The table lists formation energy and minimum direct gap for 7 crystals that contain oxygen, calculated with PBE in SIESTA. The mean atomic mass follows from the chemical formula and is therefore not an output of the calculations.

```
crystal,structure,formation energy (eV/atom),mean atomic mass (u),minimum direct gap (eV)
ZrHf2TiO8,P-4m2,-3.323,52.01,2.31
Zn3CdO4,Amm2,-1.307,46.57,0.49
Mg2ZrSnO6,Fm-3m,-1.997,35.45,0.81
SiGeSnO6,P2,-1.649,35.05,2.46
SrTiAl2O6,P-3m1,-2.913,28.54,0.81
Mg3ZnO4,Imm2,-2.396,25.29,2.76
Si3GeO8,Fmm2,-2.302,23.74,4.48
```

- Of all entries, Si3GeO8 has the largest minimum direct gap, 4.48 eV, and Zn3CdO4 the smallest, 0.49 eV.
- A higher mean atomic mass is mostly accompanied by a smaller minimum direct gap.
- Compare ZrHf2TiO8 (mean atomic mass 52.01 u, minimum direct gap 2.31 eV) with Mg2ZrSnO6 (mean atomic mass 35.45 u, minimum direct gap 0.81 eV). Here the crystal with the higher mean atomic mass has the larger minimum direct gap.